Calculated degree of spin polarisation near the Fermi level, formation energy and net spin moment per atom of crystals of four elements

The values below are calculated with PBE in VASP and cover the degree of spin polarisation near the Fermi level, formation energy and net spin moment per atom of 7 crystals of four elements.

| crystal | structure | degree of spin polarisation (%) | formation energy (eV/atom) | net moment per atom (μB) |
|---|---|---|---|---|
| NbFePb2O6 | P4/mmm | 48.62 | -1.7086 | 0.4 |
| Y2AlRuO6 | Fm-3m | 45.02 | -2.4608 | 0.1 |
| MnFe4Co3Pt2 | Pm | 34.93 | -0.1007 | 2.0 |
| MnCoNi3Pt3 | Pmm2 | 55.00 | -0.1588 | 1.1 |
| CoCu2SnS4 | I-42m | 40.05 | -0.3152 | 0.4 |
| Zr3CoPd2Ge3 | Amm2 | 15.99 | -0.7947 | 0.0 |
| MnZnAlCu | P4mm | 21.86 | -0.1406 | 0.6 |

Crystals with a higher formation energy tend to have a larger net spin moment per atom as well, although the trend is not strict. Zr3CoPd2Ge3 departs from this trend: its formation energy is higher than that of NbFePb2O6 (-0.7947 eV/atom against -1.7086 eV/atom), yet its net spin moment per atom is smaller (0.0 μB against 0.4 μB). The formation energy ranges from -2.4608 eV/atom for Y2AlRuO6 to -0.1007 eV/atom for MnFe4Co3Pt2.